## Table of crystals that contain molybdenum with density and formation energy

This table holds density and formation energy of 8 crystals that contain molybdenum. None of it is measured. I calculated everything with PBEsol in VASP 6.6.1.

| crystal | structure | density (g/cm³) | formation energy (eV/atom) |
|---|---|---|---|
| Ba2CeMoO6 | P4/mmm | 6.600 | −2.777 |
| MoO3 | P6/mmm | 4.012 | −1.954 |
| Nb6MoN7 | R-3m | 8.569 | −1.073 |
| TiRu2MoN4 | P3m1 | 8.509 | −0.293 |
| VMoC2 | R-3m | 7.494 | −0.240 |
| TaW6Mo | P2/m | 18.053 | −0.045 |
| TaCo2Ru2Mo | Imm2 | 12.343 | −0.002 |
| NiMo | CsCl type | 9.926 | 0.275 |

NiMo has the highest formation energy in the table, 0.275 eV/atom. Ba2CeMoO6 has the lowest, −2.777 eV/atom. Crystals with a higher formation energy mostly have a higher density too. One exception: VMoC2 has a higher formation energy than Nb6MoN7, −0.240 eV/atom against −1.073 eV/atom, but its density is lower, 7.494 g/cm³ against 8.569 g/cm³.